### Films with (110) faces: ionisation energy, band gap and electron affinity

For 8 films with (110) faces, the table gives the ionisation energy, band gap and electron affinity. The calculations used r2SCAN+D3(BJ) as implemented in GPAW 26.7.0. The structures used here had been relaxed with PBEsol.

```
crystal       crystal structure                    film  ionisation energy (eV)  band gap (eV)  electron affinity (eV)
SiC(110)            zinc blende        13.9 Å, H-capped                   5.289          2.064                    3.22
BaO(110)              rock salt                  11.7 Å                   2.739          2.006                    0.73
CdSe(110)                     –  9 Å, Se at the surface                   5.976          1.786                    4.19
AlP(110)            zinc blende                   7.7 Å                   6.063          1.709                    4.35
GaAgTe2(110)              I-42d                  11.1 Å                   5.430          1.577                    3.85
BP(110)             zinc blende                   6.4 Å                   5.979          0.883                    5.10
HgTe(110)           zinc blende                  11.5 Å                   5.019          0.720                    4.30
GaSb(110)           zinc blende                  13.0 Å                   4.705          0.674                    4.03
```

Where the electron affinity is larger, the ionisation energy is usually higher too. For HgTe(110) and GaAgTe2(110) the order is not as expected. HgTe(110) has a larger electron affinity (4.30 eV against 3.85 eV) and a lower ionisation energy (5.019 eV against 5.430 eV). The ionisation energy ranges from 2.739 eV for BaO(110) to 6.063 eV for AlP(110).